The table below lists the calculated Fermi velocity and volume per atom of 8 crystals that contain aluminium, obtained with optB86b-vdW in VASP.

```json
[
  {"crystal": "ZnAl", "structure": "Cmmm", "mean Fermi velocity (×10⁵ m/s)": 13.29, "volume per atom (Å³)": 16.4},
  {"crystal": "AlGaCu", "structure": "half-Heusler", "mean Fermi velocity (×10⁵ m/s)": 11.56, "volume per atom (Å³)": 15.9},
  {"crystal": "AlGaAu", "structure": "half-Heusler", "mean Fermi velocity (×10⁵ m/s)": 11.22, "volume per atom (Å³)": 18.5},
  {"crystal": "Al2RhOs", "structure": "Heusler", "mean Fermi velocity (×10⁵ m/s)": 8.21, "volume per atom (Å³)": 13.5},
  {"crystal": "AlCu", "structure": "P3m1", "mean Fermi velocity (×10⁵ m/s)": 8.10, "volume per atom (Å³)": 13.8},
  {"crystal": "LiAl", "structure": "Fd-3m", "mean Fermi velocity (×10⁵ m/s)": 5.32, "volume per atom (Å³)": 16.1},
  {"crystal": "HfAlCoCu", "structure": "Pmm2", "mean Fermi velocity (×10⁵ m/s)": 3.67, "volume per atom (Å³)": 14.4},
  {"crystal": "TiAl", "structure": "WC type", "mean Fermi velocity (×10⁵ m/s)": 2.95, "volume per atom (Å³)": 16.4}
]
```

For this set, knowing Fermi velocity tells us little about volume per atom. Of all entries, ZnAl shows the highest Fermi velocity (13.29 ×10⁵ m/s), while TiAl shows the lowest (2.95 ×10⁵ m/s).